Here are calculated values for 7 crystals of two elements, covering band gaps, obtained with revPBE+D3(BJ) using CP2K. Before these calculations, all structures had been relaxed with PBE. The mean atomic mass does not depend on the calculations at all, as it is fixed by the formula.

```
crystal     structure  mean atomic mass (u)  band gap (eV)
Si3N4          P6_3/m                    20          4.209
Na2Te    antifluorite                    58          2.190
AlP          wurtzite                    29          2.167
CdTe         wurtzite                   120          0.667
AgTe3           Im-3m                   123          0.000
Ba2Ge            Pnma                   116          0.000
Ag3Sn            Pmmn                   111          0.000
```

The mean atomic mass and the band gap broadly run against each other here: where the first is higher, the second is usually smaller. The trend breaks for CdTe relative to Ag3Sn, where a higher mean atomic mass (120 u rather than 111 u) comes with a band gap that is larger, namely 0.667 eV rather than 0.000 eV. Band gaps calculated with revPBE+D3(BJ) are usually smaller than the measured ones.